The table below lists the volume per atom, longitudinal speed of sound, Poisson's ratio and density of 9 crystals that contain mercury, all calculated with r2SCAN in VASP.

| crystal | volume per atom (Å³) | longitudinal speed of sound (km/s) | Poisson's ratio | density (g/cm³) |
|---|---|---|---|---|
| SrHg (CsCl type) | 31.253 | 2.7 | 0.2715 | 7.657 |
| CdHgS2 (P4/mmm) | 20.759 | 3.9 | 0.3490 | 7.542 |
| HgCdSe2 (P4/mmm) | 23.403 | 3.5 | 0.3366 | 8.354 |
| HgS (P6_3mc) | 26.168 | 3.2 | 0.3839 | 7.382 |
| Hg6Se5S (R3) | 29.090 | 3.0 | 0.3773 | 7.756 |
| CdHg5Se6 (P31m) | 29.597 | 3.0 | 0.3771 | 7.430 |
| SrHg2 (P6/mmm) | 28.887 | 2.5 | 0.3147 | 9.366 |
| CdHgS2 (P-4m2) | 25.823 | 3.6 | 0.3788 | 6.063 |
| Hg2SeS (P-4m2) | 27.893 | 3.0 | 0.3882 | 7.623 |

There is a rough inverse trend. A higher longitudinal speed of sound usually comes with a smaller volume per atom. Compare CdHg5Se6 and SrHg2: CdHg5Se6 has a longitudinal speed of sound of 3.0 km/s and SrHg2 one of 2.5 km/s, so CdHg5Se6 has the higher longitudinal speed of sound. Its volume per atom is larger, though: 29.597 Å³ for CdHg5Se6, 28.887 Å³ for SrHg2. Of all the crystals here, SrHg2 has the lowest longitudinal speed of sound, 2.5 km/s, and CdHgS2 (P4/mmm) the highest, 3.9 km/s. Mean longitudinal speed of sound: 3.5 km/s for the 4 crystals that contain cadmium, 2.9 km/s for all others.